### Results for crystals of space group I4/mmm that contain tellurium: density and volume per atom

Using VASP with PBE, I obtained the density and volume per atom of 9 crystals of space group I4/mmm that contain tellurium, listed in the table below. The column with the mean atomic mass is determined by the formula of each crystal rather than by the calculations.

| crystal | density (g/cm³) | mean atomic mass (u) | volume per atom (Å³) |
|---|---|---|---|
| TeS2F2 | 4.607 | 46 | 16.56 |
| Cd2TeSe5 | 6.336 | 93 | 24.48 |
| Mg2ZnTe3 | 5.307 | 83 | 25.91 |
| Sn3TeS2 | 5.496 | 91 | 27.59 |
| Hf2SnTe2 | 8.722 | 146 | 27.83 |
| PtTe2 | 8.588 | 150 | 29.02 |
| Ti2SnTe3 | 5.388 | 100 | 30.68 |
| CdTe3 | 6.679 | 124 | 30.78 |
| CdTe4 | 6.560 | 125 | 31.53 |

There is a general tendency for the mean atomic mass to be higher when the density is higher. This does not hold for Cd2TeSe5 and Ti2SnTe3. Although the density of Cd2TeSe5 is higher (6.336 g/cm³ compared with 5.388 g/cm³), its mean atomic mass of 93 u is lower than the 100 u of Ti2SnTe3. Even with heavier atoms, Ti2SnTe3 is less dense than Cd2TeSe5. The reason is the volume per atom, which is 30.68 Å³ for Ti2SnTe3 and 24.48 Å³ for Cd2TeSe5. The density ranges from 4.607 g/cm³ for TeS2F2 to 8.722 g/cm³ for Hf2SnTe2.